### Table of maximum gap near the Fermi level and maximum atomic spin moment for point defects in crystals that contain magnesium

9 point defects in crystals that contain magnesium. Columns: maximum gap near the Fermi level and maximum atomic spin moment. Values calculated with WC, run in SIESTA. Structures relaxed beforehand with r2SCAN.

| crystal | crystal structure | defect | max. gap near the Fermi level (eV) | max. spin moment of an atom (μB) |
|---|---|---|---|---|
| MgSe | wurtzite | Ge-doped, cell of 48 atoms | 0.97 | 1.118 |
| Mg2SeS | R3m | Mg vacancy (next to 1 S and 3 Se), cell of 31 atoms | 2.02 | 0.581 |
| Mg2CdSe3 | Cc | P-doped, cell of 36 atoms | 1.41 | 0.529 |
| MgIn2O4 | spinel | Mg vacancy, cell of 27 atoms | 1.75 | 0.467 |
| MgInBr3 | Pnma | 4.17% Te | 1.15 | 0.431 |
| K2MgZnF6 | Fm-3m | 25% Tl | 3.36 | 0.381 |
| MgInAg2F7 | Imma | Hg-doped, cell of 44 atoms | 1.31 | 0.310 |
| MgO2 | Pa-3 | Na-doped, cell of 48 atoms | 3.64 | 0.067 |
| Mg2Si | antifluorite | Si vacancy, cell of 47 atoms | 0.38 | 0.000 |

No clear relation between maximum atomic spin moment and maximum gap near the Fermi level in this table. Of all entries, Na-doped MgO2 has the largest maximum gap near the Fermi level and the Si vacancy in Mg2Si the smallest (3.64 eV and 0.38 eV).